## Films that contain tellurium compared by mean nearest-neighbour distance, band gap and electron affinity

We calculated the mean nearest-neighbour distance, band gap and electron affinity of 10 films that contain tellurium with PBE in VASP, and the table summarizes the results.

| crystal | crystal structure | film | mean nearest-neighbour distance (Å) | band gap (eV) | electron affinity (eV) |
|---|---|---|---|---|---|
| InTe(101) | I4/mcm | 5.5 Å | 2.946 | 0.4 | 4.253 |
| BeTe(11-20) | wurtzite | 4.0 Å | 2.360 | 2.9 | 3.027 |
| ZnCd2Te2S(010) | Cm | 4.4 Å | 2.474 | 2.1 | 3.464 |
| RuTe2(001) | Pa-3 | 6.5 Å | 2.586 | 0.3 | 4.412 |
| ZnCd2Te3(100) | I-4m2 | 4.6 Å | 2.703 | 1.9 | 3.420 |
| HgTe(110) | zinc blende | 11.8 Å | 2.833 | 0.3 | 4.579 |
| PbTe(110) | rock salt | 13.9 Å | 3.100 | 0.9 | 3.929 |
| Cd2TeSe(11-20) | P3m1 | 4.5 Å | 2.655 | 2.1 | 3.570 |
| CdTe(11-20) | wurtzite | 7.0 Å | 2.812 | 1.8 | 3.730 |
| Zn3Cd2TeSe4(100) | Imm2 | 4.2 Å | 2.479 | 2.0 | 3.613 |

Looking at the mean nearest-neighbour distance column, the largest value is 3.100 Å for PbTe(110) and the smallest is 2.360 Å for BeTe(11-20). The mean nearest-neighbour distance and the band gap tend to move in opposite directions here: a larger mean nearest-neighbour distance usually comes with a smaller band gap. CdTe(11-20) and RuTe2(001) go against this trend. CdTe(11-20) has the larger mean nearest-neighbour distance of the two (2.812 Å against 2.586 Å), yet its band gap (1.8 eV) is larger than that of RuTe2(001) (0.3 eV). HgTe(110) and CdTe(11-20) have nearly the same mean nearest-neighbour distance (2.833 Å and 2.812 Å) but clearly different band gaps: 0.3 eV and 1.8 eV.